This file holds mean nearest-neighbour distance, shear modulus and Poisson's ratio for 8 crystals of four elements. The values come from PET-OMat-S calculations run in UPET 0.3.1.

```
crystal      structure  mean nearest-neighbour distance (Å)  shear modulus (GPa)  Poisson's ratio
ErY3Ni4Sb4       P-43m                                2.741                   60            0.233
Hf3TaSiGe         Ama2                                2.710                   99            0.228
CoNiPd2Pt2      P2_1/m                                2.605                   73            0.322
Zn3GaNi3Pb        Amm2                                2.538                   26            0.365
Fe5Co3NiPt        Amm2                                2.500                   49            0.357
Ga3In2As3P2         Cm                                2.466                   35            0.252
TiAlWC           P-3m1                                2.286                  109            0.221
HfTiCN          P4/mmm                                2.200                  174            0.214
```

Crystals with a higher shear modulus mostly have a lower Poisson's ratio. There are exceptions. The trend does not hold for CoNiPd2Pt2 and ErY3Ni4Sb4. Shear modulus: 73 GPa for CoNiPd2Pt2, 60 GPa for ErY3Ni4Sb4. Poisson's ratio: 0.322 for CoNiPd2Pt2, 0.233 for ErY3Ni4Sb4. So CoNiPd2Pt2 has the higher shear modulus, but its Poisson's ratio is higher.